**Crystals that contain cadmium: density of states near the Fermi level, Fermi velocity, net spin moment per atom and degree of spin polarisation near the Fermi level**

Here we look at 7 crystals that contain cadmium. The table shows their density of states near the Fermi level, Fermi velocity, net spin moment per atom and degree of spin polarisation near the Fermi level. We calculated these values with WC, using FLEUR MaX-R8.1. All structures had been relaxed in advance. That relaxation used PBEsol, a different method.

\begin{tabular}{lrrrr}
\hline
crystal & DOS within 0.2 eV of the Fermi level (states/eV per atom) & mean Fermi velocity (×10⁵ m/s) & net moment per atom (μB) & degree of spin polarisation (\%) \\
\hline
MnCdCoSi (P4mm) & 0.389 & 4.22 & 0.626 & 1 \\
MnAlCdCu (P4mm) & 0.412 & 4.72 & 0.648 & 8 \\
CdFeSO (R3m) & 0.707 & 1.90 & 0.920 & 53 \\
VCd3 (I4/mmm) & 0.794 & 3.39 & 0.809 & 33 \\
CdFeNiPb (P4mm) & 0.854 & 2.82 & 0.651 & 58 \\
MnCdFePb (P4mm) & 0.873 & 2.66 & 1.493 & 62 \\
CdFePtPb (P4mm) & 0.982 & 2.68 & 0.665 & 68 \\
\hline
\end{tabular}

The degree of spin polarisation near the Fermi level is highest for CdFePtPb. Its value is 68 %. The degree of spin polarisation near the Fermi level is lowest for MnCdCoSi. Its value is 1 %. Now compare the degree of spin polarisation near the Fermi level with the density of states near the Fermi level. Crystals with a higher degree of spin polarisation near the Fermi level mostly have a higher density of states near the Fermi level as well. This is a tendency, not a strict rule. Here is one exception. The degree of spin polarisation near the Fermi level of CdFeSO is 53 %, and that of VCd3 is 33 %. So CdFeSO has the higher degree of spin polarisation near the Fermi level. But the density of states near the Fermi level of CdFeSO is lower: 0.707 states/eV per atom, compared with 0.794 states/eV per atom for VCd3.